**Volume per atom and maximum atomic spin moment for a set of crystals of space group P-6m2**

Below are 8 crystals of space group P-6m2 with their volume per atom and maximum atomic spin moment, all computed with PBE using VASP 6.6.1.

```
crystal	volume per atom (Å³)	max. spin moment of an atom (μB)
Ni5CuRu	11.6	0.7
Ga2Ni7Ge2	12.5	0.0
Co2Pd	12.6	1.9
HfZn5GaCo6	13.4	1.2
Co4GeBi	13.4	0.9
VMnZnAl9	15.8	1.8
Mg7Ti	21.9	1.0
Ba5Ni5Sb	27.6	0.0
```

No consistent trend links maximum atomic spin moment and volume per atom in these data.